This table covers 20 crystals of space group I4/mmm. Their Young's modulus, formation energy and Debye temperature were calculated in MACE at the MACE-MPA-0 level. No calculation is needed for the mean atomic mass, which the formula fixes.

```
crystal        mean atomic mass (u)  Young's modulus (GPa)  formation energy (eV/atom)  elastic Debye temperature (K)
CrSi2                          36.1                 352.34                       -0.32                         772.85
Ti2Nb2CN3                      41.9                 381.09                       -1.22                         716.15
CsRbK2Nb4O12                   43.0                 252.70                       -2.50                         611.41
NbSi2                          49.7                 252.17                       -0.47                         572.46
Ni3Ru4                         82.9                 321.93                        0.12                         484.98
Hf2VN3                         75.0                 304.70                       -1.56                         479.88
Ba4Zr2SnPbO12                  62.5                 185.97                       -2.73                         440.17
Ti2RuMo2                       77.7                 225.66                       -0.41                         426.93
NbAl5Pt2                       77.2                 173.22                       -0.68                         377.72
FeNi4Pt3                      109.5                 236.60                       -0.11                         359.01
FePd3                          93.8                 175.13                       -0.10                         340.03
Ba2Hf2S5O                      80.8                 104.77                       -2.08                         309.72
FeCo2Pt2                      112.8                 177.21                       -0.05                         304.04
Na2Li4MnCl8                    27.5                  33.50                       -1.76                         294.85
La2AsO2                        76.9                  96.74                       -2.79                         294.74
LiPt8                         174.2                 189.79                       -0.17                         259.25
Nb2S5                          49.4                  32.05                       -0.41                         228.32
SnPb4Se2S3                    120.2                  58.05                       -0.52                         194.28
Na2Sn5Bi                      106.1                  34.59                       -0.12                         156.50
PtBi2                         204.3                  24.02                       -0.14                          92.02
```

Crystals with a higher Young's modulus tend to have a higher Debye temperature as well. Despite a Young's modulus of 189.79 GPa, higher than the 173.22 GPa of NbAl5Pt2, LiPt8 has a Debye temperature of 259.25 K, which is lower than the 377.72 K of NbAl5Pt2. Likewise, the Debye temperature of FeNi4Pt3 is lower than that of Ba4Zr2SnPbO12 (359.01 K against 440.17 K), even though FeNi4Pt3 has the higher Young's modulus, 236.60 GPa compared with 185.97 GPa.